## Computed surface energy, ionisation energy and band gap across films that contain magnesium

Calculated with r2SCAN in GPAW, the surface energy, ionisation energy and band gap of 20 films that contain magnesium are collected in the table below.

| crystal | crystal structure | film | surface energy (J/m²) | ionisation energy (eV) | band gap (eV) |
|---|---|---|---|---|---|
| MgSiN2(11-20) | R-3m | 4.2 Å | 2.811 | 4.08 | 0.9 |
| MgAl2C2(10-11) | P-3m1 | 7.9 Å | 1.593 | 3.63 | 1.7 |
| MgO(10-10) | wurtzite | 14.3 Å | 1.499 | 5.64 | 3.6 |
| Mg2Ge(110) | antifluorite | 11.2 Å | 0.896 | 4.04 | 0.5 |
| MgH2(001) | rutile | 18.0 Å | 0.810 | 5.69 | 4.1 |
| LiMgAs(110) | half-Heusler | 4.4 Å | 0.684 | 4.63 | 2.0 |
| Mg2Si(111) | antifluorite | 11.0 Å | 0.671 | 3.38 | 0.8 |
| MgS2(11-20) | R-3m | 7.9 Å | 0.655 | 5.41 | 1.5 |
| MgS(10-10) | wurtzite | 7.0 Å | 0.613 | 6.67 | 3.9 |
| MgTe(110) | rock salt | 16.7 Å | 0.540 | 4.94 | 1.0 |
| Mg3HgSe2S2(11-20) | P3m1 | 6.2 Å | 0.496 | 6.13 | 2.5 |
| MgCdS2(11-20) | P3m1 | 4.1 Å | 0.471 | 6.71 | 3.4 |
| MgCd2S3(100) | Pmn2_1 | 4.1 Å | 0.457 | 6.47 | 2.9 |
| MgZn2Se3(11-20) | P3m1 | 8.1 Å | 0.437 | 6.13 | 2.7 |
| Mg5Te3Se2(100) | C2/m | 13.7 Å | 0.393 | 5.43 | 1.8 |
| Mg2PCl(11-20) | P-6m2 | 6.7 Å | 0.366 | 5.01 | 2.1 |
| MgCdTe2(11-20) | R3m | 6.9 Å | 0.351 | 5.73 | 2.3 |
| MgBeHgS3(11-20) | P3m1 | 5.8 Å | 0.349 | 6.04 | 2.5 |
| MgHgSe2(11-20) | R3m | 8.6 Å | 0.348 | 6.09 | 1.8 |
| Cs2MgCdBr6(10-10) | P-3m1 | 13.1 Å | 0.102 | 6.11 | 4.1 |

In most pairs, the crystal with the higher ionisation energy also has the larger band gap. The tendency fails for Mg3HgSe2S2(11-20) and MgH2(001). Although Mg3HgSe2S2(11-20) has the higher ionisation energy, 6.13 eV against 5.69 eV, its band gap of 2.5 eV is smaller than the 4.1 eV of MgH2(001). The highest ionisation energy in the table belongs to MgCdS2(11-20), at 6.71 eV, and the lowest to Mg2Si(111), at 3.38 eV.